**Minimum optical phonon frequency, band gap and density of states near the Fermi level in crystals of three elements from calculations**

The table below gives the minimum optical phonon frequency, band gap and density of states near the Fermi level for 7 crystals of three elements. All numbers come from PBE calculations run in Quantum ESPRESSO.

```
crystal,structure,min. optical phonon at Γ (cm⁻¹),band gap (eV),DOS within 0.2 eV of the Fermi level (states/eV per atom)
LiAgO,P4/mmm,70,0.000,0.111
LaRu3Si2,P6/mmm,33,0.000,0.932
PdIrGe,P4/nmm,39,0.000,0.690
Ru3GaC,Pm-3m,-67,0.000,0.965
Ga2CO,P3m1,114,0.000,0.126
IrRuSi2,P4/mmm,92,0.000,0.668
NbAl2Ru3,P-3m1,164,0.000,0.456
```

- In most cases, a higher minimum optical phonon frequency goes with a lower density of states near the Fermi level.
- Comparing NbAl2Ru3 and LiAgO shows an exception. The minimum optical phonon frequency is higher for NbAl2Ru3 (164 cm⁻¹) than for LiAgO (70 cm⁻¹). The density of states near the Fermi level, however, is higher for NbAl2Ru3 (0.456 states/eV per atom) than for LiAgO (0.111 states/eV per atom).
- The minimum optical phonon frequency ranges from -67 cm⁻¹ for Ru3GaC to 164 cm⁻¹ for NbAl2Ru3.

The table lists the phonon frequencies. Imaginary frequencies are written in it as negative values. Such a frequency shows that the structure is not stable in this form.